### Calculated band gap and volume per atom of crystals that contain oxygen

For each of 10 crystals that contain oxygen, the table gives band gap and volume per atom. Values are results of PBE calculations carried out with VASP 6.6.1.

| crystal | band gap (eV) | volume per atom (Å³) |
|---|---|---|
| GdAlO3 (R-3c) | 3.00 | 10.6 |
| Li2MoSnO6 (R3) | 2.12 | 10.7 |
| SrCaTi2O6 (Fm-3m) | 1.83 | 12.0 |
| Li2CdGeO4 (C222_1) | 2.45 | 12.9 |
| CaZrO3 (Pnma) | 3.99 | 13.2 |
| SrCaTa2O6 (P4/mmm) | 0.00 | 13.2 |
| ZrNbGe2O6 (P4/mmm) | 0.00 | 13.5 |
| CuAgO (half-Heusler) | 0.00 | 13.9 |
| Ba2CaHf3O9 (P4/mmm) | 3.58 | 14.5 |
| Rb6ScAlO6 (Cm) | 2.52 | 21.6 |

No clear dependence of the band gap on the volume per atom can be read from the table.